Computed maximum gap near the Fermi level and maximum atomic spin moment of point defects in crystals that contain silicon

This entry collects the maximum gap near the Fermi level and maximum atomic spin moment of 9 point defects in crystals that contain silicon. All values come from LDA calculations run in GPAW. Before these calculations, each structure was relaxed with r2SCAN.

| crystal | crystal structure | defect | max. gap near the Fermi level (eV) | max. spin moment of an atom (μB) |
|---|---|---|---|---|
| Si2SnN4 | Cc | Sn vacancy, cell of 27 atoms | 1.4 | 0.294 |
| HfSiO4 | I4_1/amd | 25% Na | 4.4 | 0.303 |
| Si3Ge2SnN8 | C2 | Ge vacancy, cell of 27 atoms | 1.6 | 0.283 |
| K6Si2O7 | P2_1/c | K vacancy (site 2 of 3), cell of 29 atoms | 3.6 | 0.088 |
| Si3Ge3N8 | C2 | Al-doped, cell of 28 atoms | 2.9 | 0.045 |
| SiC | P6_3mc | W-doped, cell of 32 atoms | 1.7 | 0.000 |
| Si5GeN8 | I-4 | Si vacancy (site 2 of 2), cell of 27 atoms | 2.6 | 0.237 |
| SiS2 | I-42d | Au-doped, cell of 24 atoms | 2.1 | 0.108 |
| SiO2 | P3_221 | Bi-doped, cell of 27 atoms | 4.2 | 0.198 |

The maximum gap near the Fermi level ranges from 1.4 eV for the Sn vacancy in Si2SnN4 to 4.4 eV for HfSiO4 with 25% Na. Across these crystals, knowing the maximum gap near the Fermi level says little about the maximum atomic spin moment. Separating out the 3 crystals that contain oxygen gives a mean maximum gap near the Fermi level of 4.1 eV for that group and 2.0 eV for the remainder.